## The transverse speed of sound and net spin moment per atom of crystals that contain gadolinium

We calculated the transverse speed of sound and net spin moment per atom of 8 crystals that contain gadolinium using PBEsol as implemented in the unnamed code. The table below collects the values.

| crystal | structure | transverse speed of sound (km/s) | net moment per atom (μB) |
|---|---|---|---|
| GdCu | CsCl type | 1.904 | 3.574 |
| GdAs | rock salt | 2.545 | 3.491 |
| GdP | rock salt | 2.894 | 3.490 |
| Gd3GaO6 | R3 | 2.614 | 2.100 |
| GdGaO3 | R3c | 2.975 | 1.400 |
| Gd3YSc4O12 | Pm | 3.669 | 1.050 |
| GdGa3O6 | C2/m | 3.106 | 0.700 |
| GdY3Sc4O12 | Pm | 3.967 | 0.350 |

Where the net spin moment per atom was larger, the transverse speed of sound was usually lower. One exception was GdP compared with Gd3GaO6. Its net spin moment per atom was larger, at 3.490 μB versus 2.100 μB, but its transverse speed of sound, at 2.894 km/s, was higher than the 2.614 km/s of Gd3GaO6. Among the 5 crystals that contain oxygen, the transverse speed of sound averaged 3.266 km/s, against 2.448 km/s among the rest.